Crystals of space group P2/m that contain nitrogen: computed band gaps

The following band gaps of 8 crystals of space group P2/m that contain nitrogen were calculated with VASP at the TPSS level. All crystal structures are those relaxed with PBEsol before the present runs. The mean atomic mass is not a calculated result but follows from the formula.

| crystal | mean atomic mass (u) | band gap (eV) |
|---|---|---|
| YSc5N6 | 33.14 | 0.0 |
| Hf2VN3 | 74.99 | 0.0 |
| ZrHfCN | 73.93 | 0.0 |
| Nb2AsNO | 58.15 | 0.0 |
| Sc5GaN6 | 31.55 | 0.3 |
| Sc5InN6 | 35.30 | 0.5 |
| Y2AlGaN4 | 41.32 | 1.1 |
| La4N3F3 | 65.47 | 1.4 |

Sorting by mean atomic mass does not bring the band gaps into any clear order.